## Computed defect formation energy, density of states near the Fermi level and maximum shift of a host atom of point defects in crystals that contain arsenic

For 10 point defects in crystals that contain arsenic I computed defect formation energy, density of states near the Fermi level and maximum shift of a host atom at the PBE level in VASP. The table gives the values.

```
crystal,crystal structure,defect,defect formation energy (eV),DOS within 0.4 eV of the Fermi level (states/eV per atom),max. shift of a host atom (Å)
NiAs2,Pa-3,"Ni vacancy, cell of 23 atoms",1.992,0.43,0.075
NiAs,NiAs type,"Ni-on-As antisite, cell of 32 atoms",0.625,0.67,0.092
CaFe2AsP,I4mm,"Fe vacancy, cell of 24 atoms",0.821,0.64,0.200
TiAs,P6_3/mmc,"Ti interstitial, cell of 33 atoms",1.903,0.62,0.223
Fe2As,P4/nmm,"Fe vacancy (12-fold site), cell of 23 atoms",0.484,1.02,0.224
AlGaAsN,P3m1,"As-on-Al antisite (1-fold site), cell of 32 atoms",2.984,0.11,0.257
ZrAs,rock salt,"O interstitial, cell of 33 atoms",-1.822,0.54,0.302
In3AsPN,P3m1,"N vacancy, cell of 23 atoms",-0.145,0.19,0.517
Al5GaAs2N4,P3m1,"N vacancy (site 3 of 4), cell of 35 atoms",1.694,0.16,0.716
Al3As3N8,Pm,"As interstitial, cell of 29 atoms",0.683,0.08,1.361
```

The maximum shift of a host atom and the density of states near the Fermi level tend to move in opposite directions: a larger maximum shift of a host atom usually comes with a lower density of states near the Fermi level. This does not hold for the Fe vacancy in Fe2As and the Ni vacancy in NiAs2. Although the Fe vacancy in Fe2As has the larger maximum shift of a host atom (0.224 Å against 0.075 Å), its density of states near the Fermi level of 1.02 states/eV per atom is higher than that of the Ni vacancy in NiAs2, 0.43 states/eV per atom.

Although the maximum shift of a host atom of the Ti interstitial in TiAs (0.223 Å) is close to that of the Fe vacancy in Fe2As (0.224 Å), their densities of states near the Fermi level differ clearly, at 0.62 states/eV per atom and 1.02 states/eV per atom. The highest density of states near the Fermi level in the table belongs to the Fe vacancy in Fe2As (1.02 states/eV per atom), the lowest to the As interstitial in Al3As3N8 (0.08 states/eV per atom). Averaged over the 4 crystals that contain nitrogen, the density of states near the Fermi level is 0.14 states/eV per atom, against 0.65 states/eV per atom for the remaining ones.

The defects are neutral, and their energies are for atoms exchanged with the pure elements.